Listed below are 10 crystals of space group R-3c that contain oxygen with their band gap and formation energy. These are calculated values, obtained with PBE in Quantum ESPRESSO. The column for mean atomic mass requires no calculation, since it follows from the formula.

| crystal | band gap (eV) | mean atomic mass (u) | formation energy (eV/atom) |
|---|---|---|---|
| HfPb4O6 | 1.6 | 100 | −1.57 |
| LuCrO3 | 1.7 | 55 | −2.79 |
| Rb3AuO2 | 1.9 | 81 | −0.97 |
| Na3AuO2 | 2.2 | 50 | −1.01 |
| GaBiO3 | 2.4 | 65 | −1.41 |
| YBO3 | 3.4 | 30 | −2.24 |
| YGaO3 | 3.8 | 41 | −2.63 |
| LaLuO3 | 4.4 | 72 | −3.51 |
| Lu2O3 | 4.6 | 80 | −3.65 |
| YAlO3 | 5.1 | 33 | −3.28 |

There is a general tendency for the band gap to be smaller where the formation energy is higher. An exception can be seen in GaBiO3, whose formation energy (−1.41 eV/atom) is higher than that of LuCrO3 (−2.79 eV/atom), while its band gap (2.4 eV) is larger than that of LuCrO3 (1.7 eV). Another exception is Rb3AuO2, whose formation energy of −0.97 eV/atom is higher than that of HfPb4O6 (−1.57 eV/atom), while its band gap (1.9 eV) is nonetheless larger than the value for HfPb4O6 (1.6 eV). Of the crystals in the table, 3 contain yttrium. Their mean band gap is 4.1 eV, while that of the others is 2.7 eV. The series YBO3 3.4 eV, YAlO3 5.1 eV, YGaO3 3.8 eV varies a single element down its group, but the band gap rises at some steps and falls at others. Of the crystals in the table, YAlO3 has the largest band gap, at 5.1 eV, and HfPb4O6 has the smallest band gap, at 1.6 eV.